**Point defects in crystals that contain oxygen, calculated maximum gap near the Fermi level and maximum atomic spin moment**

Each row gives maximum gap near the Fermi level and maximum atomic spin moment for one of 17 point defects in crystals that contain oxygen. The values come from PBE0 calculations in the unnamed code. Structures were taken from an earlier relaxation with PBE.

| crystal | crystal structure | defect | max. gap near the Fermi level (eV) | max. spin moment of an atom (μB) |
|---|---|---|---|---|
| TaAlN2O | Cc | Ti-doped, cell of 30 atoms | 2.7 | 0.6 |
| RbNaH2O2 | Pm | 25% F, +1% biaxial strain in the (001) plane | 2.2 | 0.0 |
| ScGaIn2O6 | R3 | Pb-doped, cell of 40 atoms | 1.7 | 0.1 |
| SiO2 | P3_121 | 4.17% Al | 6.7 | 0.2 |
| Zr3HfO8 | Pmm2 | Ta-doped, cell of 24 atoms | 4.1 | 0.4 |
| TiO2 | Pnnm | Ti vacancy, +1.5% biaxial strain in the (100) plane, cell of 47 atoms | 2.1 | 0.5 |
| MgZnW2O8 | P2 | W vacancy (site 2 of 2), cell of 23 atoms | 1.7 | 1.2 |
| CsInWMoO8 | P3m1 | Cs interstitial, cell of 37 atoms | 4.6 | 0.2 |
| Al3InO6 | R3 | Al vacancy (site 1 of 3), cell of 39 atoms | 3.3 | 0.5 |
| SrCeO3 | P3m1 | Sr vacancy, −1.5% biaxial strain in the (0001) plane, cell of 44 atoms | 2.2 | 0.5 |
| ZrHfTi2O8 | Pmm2 | P-doped, cell of 24 atoms | 2.7 | 0.5 |
| Ba2TiSnO6 | Fm-3m | Fe-doped, cell of 40 atoms | 3.0 | 3.7 |
| YScSi2O7 | C2 | Ga-doped, cell of 33 atoms | 5.3 | 0.6 |
| MnO2 | P4_2nm | P-doped, cell of 36 atoms | 1.6 | 3.2 |
| Li2MgMn3O8 | R-3m | Mg-on-Mn antisite, cell of 56 atoms | 2.7 | 2.7 |
| ZrHfSi2O8 | I-4 | F-doped, cell of 24 atoms | 4.9 | 0.4 |
| HfZnFe2O6 | R3 | N-doped, cell of 40 atoms | 2.6 | 4.0 |

For N-doped HfZnFe2O6 the maximum atomic spin moment is 4.0 μB, the largest value here. For RbNaH2O2 with 25% F it is 0.0 μB, the smallest value. For these crystals, the maximum gap near the Fermi level and the maximum atomic spin moment appear unrelated.